Table of minimum direct gaps for crystals of space group C2/c that contain oxygen

Here you find calculated minimum direct gaps for 17 crystals of space group C2/c that contain oxygen. The method is mBJ, and the program is VASP. Structure relaxation was a separate step. It used another method, PBE. No calculation is needed for the mean atomic mass. The formula gives it.

```
crystal  mean atomic mass (u)  minimum direct gap (eV)
Cu2PbO2                  73.3                     0.61
NaBiO2                   66.0                     2.01
Ta2O5                    63.1                     4.43
VAg3O4                   54.8                     2.07
LiBiO3                   52.8                     1.91
Ag3PO4                   52.3                     2.18
Li2PbO2                  50.6                     3.36
LiTaO3                   47.2                     5.62
Nb2O5                    38.0                     3.44
ZnGeO3                   37.2                     4.06
K2GeO3                   33.1                     4.73
Y2C2N4O                  30.4                     4.55
V2O5                     26.0                     2.14
K2SiO3                   25.7                     5.32
K2CO3                    23.0                     7.46
SiO2                     20.0                     8.52
CO2                      14.7                     8.49
```

As a rule, a larger minimum direct gap comes with a lower mean atomic mass. There may be exceptions. Take Ta2O5 and V2O5. The minimum direct gap of Ta2O5 is larger (4.43 eV vs. 2.14 eV), but its mean atomic mass is higher (63.1 u vs. 26.0 u). This goes against the trend. LiTaO3 and Y2C2N4O are also an exception. LiTaO3 has the larger minimum direct gap (5.62 eV against 4.55 eV). But its mean atomic mass is higher: 47.2 u against 30.4 u. Split the table into two groups. The 3 crystals that contain carbon have a mean minimum direct gap of 6.83 eV. The rest have a mean of 3.60 eV.